Calculated maximum atomic spin moment and gap between filled and empty levels of point defects in crystals that contain chlorine

Below are calculated maximum atomic spin moment and gap between filled and empty levels for 8 point defects in crystals that contain chlorine. The values come from PBEsol calculations run in GPAW 26.7.0.

| crystal | crystal structure | defect | max. spin moment of an atom (μB) | gap between filled and empty levels (eV) |
|---|---|---|---|---|
| CsCl | rock salt | Cs vacancy, cell of 31 atoms | 0.051 | 0.00 |
| Cs5RbCl6 | P-3m1 | Cs vacancy (site 1 of 3), cell of 35 atoms | 0.052 | 0.00 |
| AlCuCl4 | P-42c | Hg-doped, cell of 24 atoms | 0.178 | 0.00 |
| Li2BrCl | Imma | S-doped, cell of 32 atoms | 0.384 | 0.00 |
| MgCdCl4 | – | Mg vacancy, sheet, cell of 23 atoms | 0.112 | 0.02 |
| BaCl2 | Pnma | 12.5% La | 0.220 | 0.05 |
| CsNiCl3 | P6_3/mmc | 25% Cu | 1.460 | 0.10 |
| SrClF | P4/nmm | S-doped, cell of 24 atoms | 0.424 | 0.40 |

A larger gap between filled and empty levels mostly goes with a larger maximum atomic spin moment. The Mg vacancy in MgCdCl4 and S-doped Li2BrCl do not follow this: the Mg vacancy in MgCdCl4 has the larger gap between filled and empty levels (0.02 eV against 0.00 eV), but its maximum atomic spin moment is smaller (0.112 μB against 0.384 μB).